### Results for films that contain platinum: work function and density of states near the Fermi level

For 7 films that contain platinum, the work function and density of states near the Fermi level were calculated with r2SCAN in the unnamed code and are given below. All calculations start from structures previously relaxed with PBEsol.

| crystal | crystal structure | film | work function (eV) | DOS within 0.2 eV of the Fermi level (states/eV per atom) |
|---|---|---|---|---|
| Ni4Pd2Pt3(001) | – | 12 Å, Pd at the surface | 4.83 | 1.089 |
| PdPtSiGe(001) | P2_1/m | 18.2 Å | 4.63 | 0.264 |
| PtSn4(110) | Ccce | 5.6 Å | 4.48 | 0.370 |
| Pt2TeSe2S(010) | Cm | 7.6 Å | 5.12 | 0.531 |
| PtRh4(311) | – | 11 Å, Pt at the surface | 5.35 | 1.295 |
| LaPt2SiGe(010) | Pmm2 | 15.1 Å | 4.05 | 0.460 |
| Co2PtSi6(10-10) | P-3m1 | 6.6 Å | 4.98 | 0.464 |

In the table, LaPt2SiGe(010) has the smallest work function, 4.05 eV, and PtRh4(311) the largest, 5.35 eV. A larger work function mostly goes with a higher density of states near the Fermi level. PdPtSiGe(001) and LaPt2SiGe(010) do not follow this: PdPtSiGe(001) has the larger work function (4.63 eV against 4.05 eV), but its density of states near the Fermi level is lower (0.264 states/eV per atom against 0.460 states/eV per atom). Averaged over the 3 crystals that contain silicon, the work function is 4.55 eV, against 4.95 eV for the rest.